Using SIESTA with vdW-DF, I obtained density of states near the Fermi level and maximum atomic spin moment for 6 point defects in crystals that contain sulfur. These are listed in the table. Before these calculations, I had relaxed the crystal structures with PBE+D3(BJ).

| crystal | crystal structure | defect | DOS within 0.4 eV of the Fermi level (states/eV per atom) | max. spin moment of an atom (μB) |
|---|---|---|---|---|
| VWTe2S2 | P3m1 | 12.5% Br | 0.448 | 0.5 |
| NbVW2S8 | Pmm2 | P-doped, cell of 24 atoms | 0.389 | 1.1 |
| VMoS4 | P-6m2 | P-doped, cell of 24 atoms | 0.386 | 0.9 |
| VWSeS3 | P3m1 | Se vacancy, cell of 23 atoms | 0.342 | 0.9 |
| NbWS4 | P-6m2 | V-doped, cell of 24 atoms | 0.327 | 1.0 |
| VMoSeS3 | P3m1 | Nb-doped, cell of 24 atoms | 0.260 | 0.9 |

Within this set, the density of states near the Fermi level does not follow the maximum atomic spin moment in any recognizable manner. Of all the crystals, VWTe2S2 with 12.5% Br has the highest density of states near the Fermi level, at 0.448 states/eV per atom, and Nb-doped VMoSeS3 has the lowest, at 0.260 states/eV per atom.